**Crystals of space group C2 that contain bismuth compared by lattice parameter c, mean nearest-neighbour distance and density**

Below are 9 crystals of space group C2 that contain bismuth with their lattice parameter c, mean nearest-neighbour distance and density, each calculated with PBEsol using the unnamed code.

| crystal | c (Å) | mean nearest-neighbour distance (Å) | density (g/cm³) |
|---|---|---|---|
| B3BiO6 | 6.57 | 1.4502 | 4.81 |
| Sc2BiSbS4 | 6.27 | 2.5715 | 4.86 |
| Li2In4Bi2SeS3 | 6.19 | 2.5427 | 5.40 |
| Li2In4Bi2Se3S | 6.25 | 2.5808 | 5.59 |
| AgAuSn6Bi2 | 6.58 | 2.8909 | 9.17 |
| CuAuSn6Bi2 | 6.49 | 2.7934 | 9.17 |
| NiAuSn6Bi2 | 6.47 | 2.7371 | 9.34 |
| AuPdSn6Bi2 | 6.52 | 2.8186 | 9.43 |
| AuPtSn6Bi2 | 6.51 | 2.8225 | 9.99 |

As a rule, a higher density goes with a larger mean nearest-neighbour distance in this table. AuPdSn6Bi2 runs against this: its density is higher than that of AgAuSn6Bi2 (9.43 g/cm³ against 9.17 g/cm³), but its mean nearest-neighbour distance is smaller (2.8186 Å against 2.8909 Å). The mean nearest-neighbour distance ranges from 1.4502 Å for B3BiO6 to 2.8909 Å for AgAuSn6Bi2.